Using GPAW with LDA, the electron affinity and ionisation energy were calculated for 6 films with (11-20) faces that contain arsenic. The table shows the results. Structures were not relaxed with the method used here but earlier, with PBE.

```
crystal	crystal structure	film	electron affinity (eV)	ionisation energy (eV)
GaInAsN(11-20)	R3m	7.4 Å	4.643	4.852
CdHgAsI(11-20)	R3m	9.2 Å	4.454	5.526
AlIn2AsP2(11-20)	P3m1	4.2 Å	3.883	5.721
AlGaBiAs(11-20)	R3m	4.3 Å	3.909	5.190
BeGeAsP(11-20)	R3m	7.6 Å	5.026	5.323
GaInSbAs(11-20)	R3m	4.4 Å	3.853	5.119
```

Comparing the electron affinity with the ionisation energy does not reveal any clear pattern here. The 3 crystals that contain gallium have a mean ionisation energy of 5.054 eV. For the others, the mean is 5.523 eV.